All values of work function, mean nearest-neighbour distance and density of states near the Fermi level in this table come from PBEsol calculations performed with the unnamed code on 8 films that contain silicon.

```
crystal            crystal structure                     film  work function (eV)  mean nearest-neighbour distance (Å)  DOS within 0.2 eV of the Fermi level (states/eV per atom)
NiSi2(111)                  fluorite                   15.6 Å                4.61                               2.3150                                                       0.32
CoNiSi2(010)                  Pmc2_1                   17.2 Å                4.26                               2.2404                                                       0.42
BaSi2(10-11)                  P6/mmm                   17.3 Å                3.21                               2.6790                                                       0.41
CaCo2Si2(100)                 I4/mmm                    9.6 Å                4.17                               2.3712                                                       0.67
NiPt3Si4(010)                 P2_1/m                    3.5 Å                4.78                               2.2930                                                       0.39
ScCuSi(10-10)                  P-62m                   11.0 Å                3.22                               2.5307                                                       0.32
HfTa2Si3C6(11-20)                  –  10 Å, Hf at the surface                3.16                               1.9167                                                       0.31
AgIrSi2(100)                  Pmn2_1                    5.4 Å                4.46                               2.3623                                                       0.40
```

No clear relation between the mean nearest-neighbour distance and the work function is apparent in this table. The 3 crystals that contain nickel have a mean work function of 4.55 eV, compared with 3.64 eV for the rest.